This entry collects 9 crystals that contain cadmium. For each one, the density and band gap were calculated with WC, and the runs were done in SIESTA.

```
crystal     structure  density (g/cm³)  band gap (eV)
Mg3CdS4            Cm              2.8           2.59
Zn3Cd2S5          R3m              4.6           1.52
Mg3CdO4         Pm-3m              4.8           1.06
K4CdAs2          R-3m              2.6           0.70
Cd3Te2Se         Imm2              5.8           0.54
Cd2Ag3BiO6       C2/m              7.4           0.00
Cd2PbS3          Cmmm              6.0           0.00
Al8Cd2NiPt       P2/m              5.2           0.00
Cd2Pd          I4/mcm              9.7           0.00
```

The highest density in the table belongs to Cd2Pd, at 9.7 g/cm³. At the other end, K4CdAs2 has the lowest density, at 2.6 g/cm³. Looking down the table, you will see that a lower density mostly comes with a larger band gap, although not in every case. Compare Zn3Cd2S5 with K4CdAs2. The band gap is 1.52 eV for Zn3Cd2S5 and 0.70 eV for K4CdAs2, so Zn3Cd2S5 has the larger band gap. Even so, its density is higher: 4.6 g/cm³ against 2.6 g/cm³. With WC, calculated band gaps usually come out too small compared with measurement.